## The Debye temperature and longitudinal speed of sound of crystals that contain silicon

This table brings together 12 crystals that contain silicon and reports their Debye temperature and longitudinal speed of sound, which we compute with rigid-ion Morse in LAMMPS. Unlike the other columns, the mean atomic mass needs no calculation, since the formula fixes it.

```
crystal             elastic Debye temperature (K)  mean atomic mass (u)  longitudinal speed of sound (km/s)
SiO2 (P4_2/mnm)                               986                 20.03                               11.09
Si3GeO8 (Cmmm)                                925                 23.74                               10.40
TiSi3O8 (P2/m)                                912                 21.68                               10.64
ZrSi2GeO8 (C2/m)                              810                 29.00                                9.71
SiGeO4 (I-4m2)                                743                 27.45                                9.11
ZrSi2SnO8 (I-4m2)                             678                 32.84                                8.59
BaSi3GeO9 (P-6c2)                             542                 31.30                                7.11
MgZn3Si4O12 (C2)                              538                 26.24                                6.29
SiGeO4 (F-43m)                                518                 27.45                                8.59
Si2GeO6 (C2)                                  443                 24.98                                4.84
SnSiO4 (Pmma)                                 348                 35.13                                6.97
Ba6SiGeO10 (I-42m)                            317                 60.26                                4.34
```

Ba6SiGeO10 has the lowest Debye temperature of the set and SiO2 the highest, with 317 K and 986 K. On the whole, the longitudinal speed of sound grows with the Debye temperature: where the Debye temperature is higher, the longitudinal speed of sound is mostly higher too. Compare BaSi3GeO9 with SiGeO4 (F-43m): the Debye temperature of BaSi3GeO9, 542 K, exceeds that of SiGeO4 (F-43m), 518 K, yet the longitudinal speed of sound of BaSi3GeO9, 7.11 km/s, is lower than the 8.59 km/s of SiGeO4 (F-43m).